The following table summarizes calculated band gaps for 13 crystals of three elements. The calculations employed HSE06@PBE as implemented in GPAW. The geometries used here were obtained from an earlier relaxation with PBE. The mean atomic mass requires no calculation and is obtained from the chemical formula.

```
crystal   structure  band gap (eV)  mean atomic mass (u)
Al2SbAs          Cm          1.669                    63
CaZrO3           Cm          4.944                    36
Al3Sb2As      P-4m2          1.376                    67
YAl3O6           Cm          5.639                    27
LaClO        P4/nmm          6.399                    63
LiInO2         Cmmm          2.782                    38
PbSb2O6       P-31m          3.067                    61
Rb2IBr       P4/mmm          4.140                    94
Ba2SeS       P4/mmm          2.886                    96
GeSnO4       I4_1/a          2.546                    43
Ga2CdO4      spinel          3.050                    45
InB3N4        P-6m2          1.477                    25
SrPbF4         R-3m          5.958                    62
```

The largest band gap in the table, 6.399 eV, belongs to LaClO, and the smallest, 1.376 eV, to Al3Sb2As. Within this table, no clear relation between the mean atomic mass and the band gap is apparent. Separating the 3 crystals that contain antimony from the rest gives mean band gap values of 2.037 eV and 3.982 eV, respectively.